# Table of crystals of space group P4/mmm with computed density of states near the Fermi level, mean nearest-neighbour distance and formation energy

The table below lists density of states near the Fermi level, mean nearest-neighbour distance and formation energy for 21 crystals of space group P4/mmm, all calculated with PBE in CP2K 2026.2.

| crystal | DOS within 0.2 eV of the Fermi level (states/eV per atom) | mean nearest-neighbour distance (Å) | formation energy (eV/atom) |
|---|---|---|---|
| Re6GePbC2 | 0.99 | 2.23 | 0.6852 |
| CuRu | 1.47 | 2.58 | 0.3816 |
| AlGaBi2 | 0.56 | 3.26 | 0.1945 |
| AuPt | 0.85 | 2.84 | 0.0785 |
| Cd7Ge | 0.41 | 3.17 | 0.0584 |
| MnNi | 0.68 | 2.53 | -0.1380 |
| AlCo2W | 0.48 | 2.50 | -0.2399 |
| TaMoC2 | 0.46 | 2.21 | -0.2929 |
| Cd2TeS | 0.25 | 2.94 | -0.3182 |
| La6SnPb | 1.29 | 3.61 | -0.4196 |
| TiNbAl6 | 0.30 | 2.72 | -0.4230 |
| ZrZn2Ga | 0.32 | 2.84 | -0.4288 |
| ScGa5Co | 0.30 | 2.58 | -0.4390 |
| YGa5Co | 0.30 | 2.63 | -0.4577 |
| ZrNbC2 | 0.32 | 2.30 | -0.7523 |
| HfTiC2 | 0.14 | 2.24 | -0.9406 |
| YPbPSe | 0.03 | 2.96 | -1.0144 |
| Zr2SN | 0.53 | 2.46 | -1.3127 |
| Sr2NbBiO6 | 0.12 | 2.26 | -2.2357 |
| Ba2TaPO6 | 0.05 | 2.17 | -2.4681 |
| Ba2NbFeO6 | 0.21 | 2.17 | -2.5060 |

There is a clear tendency in the table for a higher formation energy to come with a higher density of states near the Fermi level. The tendency does not hold for Cd2TeS and Zr2SN. The formation energy is -0.3182 eV/atom for Cd2TeS and -1.3127 eV/atom for Zr2SN, while the density of states near the Fermi level is 0.25 states/eV per atom and 0.53 states/eV per atom respectively, so the density of states near the Fermi level of Cd2TeS is lower. A mean density of states near the Fermi level of 0.13 states/eV per atom holds for the 3 crystals that contain oxygen, while the rest average 0.54 states/eV per atom. Of all entries, CuRu has the highest density of states near the Fermi level, at 1.47 states/eV per atom, and YPbPSe the lowest, at 0.03 states/eV per atom. With formation energies of -0.4196 eV/atom and -0.4230 eV/atom, La6SnPb and TiNbAl6 are almost alike in this respect, yet their densities of states near the Fermi level differ clearly (1.29 states/eV per atom and 0.30 states/eV per atom).